For 15 crystals that contain nickel, we calculated elastic constant C33 and elastic constant C11 with PET-OMat-S in UPET. The results are in the table.

| crystal | structure | C33 (GPa) | C11 (GPa) |
|---|---|---|---|
| Al4NiCu3 | R3 | 159 | 150.2 |
| In2Ni2Pd | P3m1 | 197 | 148.3 |
| InNi9Sn2 | P-6m2 | 207 | 117.8 |
| Ni2PdPt | P4mm | 224 | 307.0 |
| Al2NiCu4 | R3m | 247 | 186.3 |
| Al4Ni3Cu2Pt | P3m1 | 263 | 200.6 |
| Ni2Cu4Pt | R3m | 287 | 304.0 |
| FeNi3PtIr3 | P-4m2 | 295 | 308.8 |
| Co2Ni6Si3Ge | P3m1 | 311 | 316.8 |
| Al3NiRhRu | P4mm | 318 | 292.0 |
| MnFe2Ni12Pd | R-3m | 340 | 323.2 |
| Co3NiRu | R3m | 370 | 375.6 |
| NiIrSi | P6_3/mmc | 388 | 364.2 |
| NiW | R-3m | 391 | 259.8 |
| NiPtRu2 | P3m1 | 420 | 412.9 |

Across the table, the elastic constant C33 ranges from 159 GPa for Al4NiCu3 to 420 GPa for NiPtRu2. Where the elastic constant C11 is higher, the elastic constant C33 is usually higher too. Co2Ni6Si3Ge and NiW break the trend. With 316.8 GPa, the elastic constant C11 of Co2Ni6Si3Ge is higher than the 259.8 GPa of NiW. The elastic constant C33 of Co2Ni6Si3Ge is lower, though: 311 GPa against 391 GPa. Crystals that contain ruthenium (3 of them) average 369 GPa in elastic constant C33, the rest 276 GPa.